### Results for crystals of three elements: density of states near the Fermi level and Fermi velocity

For 11 crystals of three elements, the density of states near the Fermi level and Fermi velocity come from calculations with rSCAN in VASP. The table collects them. Before these calculations, the structures had been relaxed with LDA.

| crystal | DOS within 0.2 eV of the Fermi level (states/eV per atom) | mean Fermi velocity (×10⁵ m/s) |
|---|---|---|
| TaNbC2 (R-3m) | 0.32 | 8.07 |
| SnPbSb2 (P-6m2) | 0.20 | 7.25 |
| TaNbC2 (P-6m2) | 0.42 | 6.36 |
| MnGa2Co (Heusler) | 0.37 | 5.72 |
| InNiPt2 (C2/m) | 0.68 | 4.30 |
| MnCrGa2 (Heusler) | 0.43 | 4.19 |
| TaNbN2 (P3m1) | 0.23 | 3.50 |
| CoNi2Cu (Cmmm) | 0.80 | 3.43 |
| CdNiPt2 (C2/m) | 0.95 | 3.42 |
| TaAl2Ni (I-4m2) | 0.72 | 3.39 |
| Ni2CuRh (Cmmm) | 1.06 | 3.04 |

Crystals with a higher density of states near the Fermi level mostly have a lower Fermi velocity. Compare TaNbC2 (P-6m2) with TaNbN2. The density of states near the Fermi level is 0.42 states/eV per atom for TaNbC2 (P-6m2) and 0.23 states/eV per atom for TaNbN2. The Fermi velocity is 6.36 ×10⁵ m/s for TaNbC2 (P-6m2) and 3.50 ×10⁵ m/s for TaNbN2, so it is higher for the crystal with the higher density of states near the Fermi level.

The mean Fermi velocity is 3.52 ×10⁵ m/s for the 5 crystals that contain nickel, and 5.85 ×10⁵ m/s for the others. TaNbC2 (R-3m) has the highest Fermi velocity in the table, 8.07 ×10⁵ m/s. Ni2CuRh has the lowest, 3.04 ×10⁵ m/s.